The maximum zone-centre phonon frequency without LO shift and volume per atom of crystals of four elements, calculated

Calculated values of maximum zone-centre phonon frequency without LO shift and volume per atom follow for 9 crystals of four elements. Method: PBEsol. Program: VASP.

| crystal | structure | max. phonon at Γ, no LO shift (cm⁻¹) | volume per atom (Å³) |
|---|---|---|---|
| Na2LiCuSe2 | P-6m2 | 460.48 | 19.7 |
| ScInBi2O6 | R-3 | 636.12 | 14.3 |
| NbPbNO2 | P4/mmm | 540.44 | 13.2 |
| Li2GaPTe | P4/mmm | 421.54 | 19.6 |
| Sr2CuAsO6 | Fm-3m | 662.73 | 11.3 |
| LuCdCuAs2 | P3m1 | 229.30 | 21.1 |
| Sn2Pb3Te3Se2 | Imm2 | 134.63 | 30.5 |
| Li2ScInO4 | P-3m1 | 910.89 | 12.9 |
| Hf2TiTaSi4 | Pmmm | 368.58 | 15.9 |

Crystals with a higher maximum zone-centre phonon frequency without LO shift mostly have a smaller volume per atom. Na2LiCuSe2 and Hf2TiTaSi4 are an exception. The maximum zone-centre phonon frequency without LO shift of Na2LiCuSe2, 460.48 cm⁻¹, exceeds that of Hf2TiTaSi4, 368.58 cm⁻¹, yet the volume per atom of Na2LiCuSe2 is larger: 19.7 Å³ against 15.9 Å³. The volume per atom ranges from 11.3 Å³ for Sr2CuAsO6 to 30.5 Å³ for Sn2Pb3Te3Se2.

Calculations of this kind do not show whether all of these crystals can be made. Some exist only on paper.